### Computed electron affinity, minimum direct gap, surface energy and ionisation energy, films with (100) faces

The table below lists the electron affinity, minimum direct gap, surface energy and ionisation energy of 10 films with (100) faces, which I calculated with PBE in GPAW.

| crystal | crystal structure | film | electron affinity (eV) | minimum direct gap (eV) | surface energy (J/m²) | ionisation energy (eV) |
|---|---|---|---|---|---|---|
| NaLiC2(100) | Imm2 | 8.1 Å | 0.979 | 3.635 | 0.222 | 4.61 |
| CoSbS(100) | Pmn2_1 | 3.6 Å | 4.547 | 0.283 | 0.684 | 4.79 |
| AlIn2As3(100) | I-4m2 | 8.5 Å | 3.987 | 1.002 | 0.519 | 4.99 |
| GaCuS2(100) | Pmn2_1 | 5.7 Å | 4.351 | 0.998 | 0.323 | 5.35 |
| Cd3TeSeS(100) | Imm2 | 4.4 Å | 3.782 | 1.605 | 0.203 | 5.39 |
| KLi2PS4(100) | I-42m | 13.0 Å | 3.360 | 2.463 | 0.245 | 5.82 |
| TiSiO4(100) | Pmn2_1 | 4.2 Å | 6.082 | 0.595 | 1.750 | 6.64 |
| ZrO2(100) | I4_1/amd | 8.1 Å | 2.963 | 4.091 | 0.839 | 6.73 |
| CdSiO3(100) | C2/m | 20.2 Å | 4.909 | 2.061 | 0.086 | 6.97 |
| SiO2(100) | I4_1/amd | 3.5 Å | 3.134 | 5.112 | 0.759 | 8.06 |

In this set, knowing the surface energy of a crystal tells me little about its ionisation energy.